Data brief on crystals that contain sulfur: formation energy, mean nearest-neighbour distance and density

I ran LDA calculations in Quantum ESPRESSO on 12 crystals that contain sulfur, and the table below collects their formation energy, mean nearest-neighbour distance and density. The mean atomic mass needs no calculation. It is fixed by the formula.

```
crystal       structure  formation energy (eV/atom)  mean atomic mass (u)  mean nearest-neighbour distance (Å)  density (g/cm³)
MgS            wurtzite                      -1.521                    28                               2.4196              2.1
Na4SeSO8           F222                      -1.865                    24                               1.7718              3.1
Zn2GeSe2S2         Fmm2                      -0.569                    61                               2.2855              4.7
LiAgS              Cmcm                      -0.667                    49                               2.3694              4.8
ZrS            wurtzite                      -1.295                    62                               2.4521              5.0
CuBSeS       I2_12_12_1                      -0.314                    46                               2.0366              5.2
SnSeS              P3m1                      -0.408                    77                               2.6182              5.5
Zn3CdTe2SeS        P3m1                      -0.457                    84                               2.4722              5.7
Sr2ZrHfS2O4        I4/m                      -3.023                    57                               2.3074              5.8
Ti3Cr3S              Cm                      -0.215                    47                               2.2747              6.0
ZrS              P4/nmm                      -1.747                    62                               2.5749              6.0
In2TeS             Fmmm                      -0.335                    97                               2.7787              6.1
```

I find the largest mean nearest-neighbour distance for In2TeS (2.7787 Å) and the smallest for Na4SeSO8 (1.7718 Å). As a rule, the mean nearest-neighbour distance is larger where the mean atomic mass is higher, with some exceptions. Zn2GeSe2S2 and MgS do not fit the tendency. With 61 u against 28 u, Zn2GeSe2S2 has the higher mean atomic mass, while its mean nearest-neighbour distance of 2.2855 Å is smaller than the 2.4196 Å of MgS.